Calculated effective hole mass, effective electron mass and band gap of crystals that contain nitrogen

Here we compare 7 crystals that contain nitrogen in terms of their effective hole mass, effective electron mass and band gap. The values were computed with r2SCAN, using VASP. These calculations start from structures previously relaxed with PBE+D3(BJ). The mean atomic mass column needs no calculation, since it is fixed by the formula of each crystal.

| crystal | hole mass (mₑ) | electron mass (mₑ) | band gap (eV) | mean atomic mass (u) |
|---|---|---|---|---|
| ZrNCl (R-3m) | 0.950 | 0.806 | 2.052 | 46.89 |
| Al3B5N8 (Imm2) | 1.414 | 0.581 | 2.051 | 15.44 |
| Zr2BrN2Cl (R3m) | 0.994 | 0.807 | 1.890 | 54.30 |
| AsPI4N2 (Cm) | 1.374 | 1.314 | 1.469 | 80.19 |
| ZrTiN2Cl2 (P2/m) | 0.886 | 1.234 | 1.274 | 39.67 |
| HfIN (R-3m) | 0.543 | 0.945 | 1.201 | 106.47 |
| GaB3AsN3 (Cm) | 0.365 | 0.794 | 0.605 | 27.39 |

There is a general tendency for the band gap to be larger where the effective hole mass is larger. A counterexample is provided by AsPI4N2 and ZrNCl. With an effective hole mass of 1.374 mₑ, AsPI4N2 lies above ZrNCl at 0.950 mₑ, but its band gap, at 1.469 eV, is smaller than the 2.052 eV found for ZrNCl. Of the crystals in the table, Al3B5N8 has the largest effective hole mass, at 1.414 mₑ, and GaB3AsN3 the smallest, at 0.365 mₑ.

These results say nothing about whether the crystals can all be made. Some of them exist only on paper.